## Calculated density of states near the Fermi level, change in volume per atom and distance to the site's neighbours for point defects in crystals that contain indium

We calculated density of states near the Fermi level, change in volume per atom and distance to the site's neighbours for 6 point defects in crystals that contain indium. The method was PBE and the program was VASP 6.6.1. The results are collected in the table below.

| crystal | crystal structure | defect | DOS within 0.4 eV of the Fermi level (states/eV per atom) | change in volume (%) | mean distance to neighbours (Å) |
|---|---|---|---|---|---|
| In4SbP2N | Pmm2 | 25% Sn | 0.129 | 1.1 | 2.312 |
| InBP2 | R3m | Zn-doped, cell of 28 atoms | 0.127 | -3.3 | 2.321 |
| Ga2In2SbAs3 | R3m | 25% Sn | 0.142 | 4.5 | 2.767 |
| GaInSb2 | R3m | 25% Pb | 0.205 | 5.0 | 3.015 |
| MgIn | Cmmm | Cd-doped, −2% biaxial strain in the (110) plane, cell of 32 atoms | 0.410 | 0.2 | 3.214 |
| In | P6_3/mmc | 6.25% Sn | 0.463 | 0.3 | 3.380 |

For the distance to the site's neighbours, the two ends of the range are In with 6.25% Sn and In4SbP2N with 25% Sn. In with 6.25% Sn sits at the top with 3.380 Å, and In4SbP2N with 25% Sn sits at the bottom with 2.312 Å. For most crystals here, the density of states near the Fermi level and the distance to the site's neighbours change in the same direction. A higher density of states near the Fermi level usually comes with a larger distance to the site's neighbours. The tendency does not hold everywhere. Take In4SbP2N with 25% Sn and Zn-doped InBP2. The density of states near the Fermi level of In4SbP2N with 25% Sn is 0.129 states/eV per atom and that of Zn-doped InBP2 is 0.127 states/eV per atom, so In4SbP2N with 25% Sn has the higher density of states near the Fermi level. Even so, the distance to the site's neighbours of In4SbP2N with 25% Sn is smaller than that of Zn-doped InBP2, 2.312 Å compared with 2.321 Å.